Mean nearest-neighbour distance, formation energy and minimum optical phonon frequency of crystals of space group Imm2 that contain arsenic

We ran SevenNet-l3i5 calculations in SevenNet 0.13.0 for 8 crystals of space group Imm2 that contain arsenic. The table shows the resulting mean nearest-neighbour distance, formation energy and minimum optical phonon frequency.

```
crystal      mean nearest-neighbour distance (Å)  formation energy (eV/atom)  min. optical phonon at Γ (cm⁻¹)
Ga5AsP4                                    2.388                       -0.40                               71
Al5Sb2As2P                                 2.497                       -0.36                               60
Al2Ga2InAs5                                2.504                       -0.38                               57
In3As2P                                    2.618                       -0.24                               57
Ga3As2P                                    2.414                       -0.38                               83
AlIn2SbAs2                                 2.635                       -0.23                               43
Al3As2P                                    2.412                       -0.55                               96
TaNbAsP                                    2.569                       -0.80                              120
```

The minimum optical phonon frequency and the formation energy mostly run against each other: a higher minimum optical phonon frequency usually means a lower formation energy. The trend fails for Al5Sb2As2P and Al2Ga2InAs5. Al5Sb2As2P has the higher minimum optical phonon frequency of the two, 60 cm⁻¹ against 57 cm⁻¹. Still, its formation energy is higher, at -0.36 eV/atom against -0.38 eV/atom. Of all crystals here, AlIn2SbAs2 has the highest formation energy (-0.23 eV/atom) and TaNbAsP the lowest formation energy (-0.80 eV/atom).